This page collects the volume per atom, formation energy and band gap of 17 crystals of space group C2, as calculated with PBEsol in VASP 6.6.1.

```
crystal         volume per atom (Å³)  formation energy (eV/atom)  band gap (eV)
Li4SiCS6                        18.4                      −0.720            1.1
V2MnCuSe7                       22.6                      −0.290            0.0
In4CuAuSn4                      23.6                      −0.074            0.0
AlIn3Cu2Au2Te8                  30.3                      −0.207            0.0
KCrBi2O7                        17.5                      −1.288            0.0
Zr2HfTiSO7                      14.6                      −3.047            1.9
SnC2O6                           9.9                      −1.162            2.7
Ta2Nb2PN3                       11.9                      −1.012            0.0
CsRbLa2Si8                      23.5                      −0.185            0.0
Ni4WMo3Se16                     18.4                      −0.292            0.0
ZnGa2Se2S2                      22.0                      −0.680            1.8
ZrSi2GeO8                       17.1                      −2.645            4.6
Ge2SeS3                         24.3                      −0.307            2.0
YSc2B3N6                        12.7                      −1.103            2.0
LaY3Te4O4                       20.9                      −2.357            0.0
Ti3NbSi4Ge4                     14.8                      −0.574            0.0
GePb2O6                         13.2                      −1.117            0.3
```

Crystals with a higher formation energy mostly show a larger volume per atom as well, with some exceptions. One exception is Ta2Nb2PN3 against ZrSi2GeO8: Ta2Nb2PN3 has the higher formation energy (−1.012 eV/atom against −2.645 eV/atom), yet its volume per atom is smaller, at 11.9 Å³ compared with 17.1 Å³.

AlIn3Cu2Au2Te8 has the largest volume per atom in the table, at 30.3 Å³, while SnC2O6 has the smallest volume per atom, at 9.9 Å³. Of the crystals in the table, 3 contain copper. Their mean volume per atom is 25.5 Å³, while that of the others is 17.1 Å³. It should be kept in mind that this sort of calculation does not establish whether the crystals can be made, and some are purely hypothetical.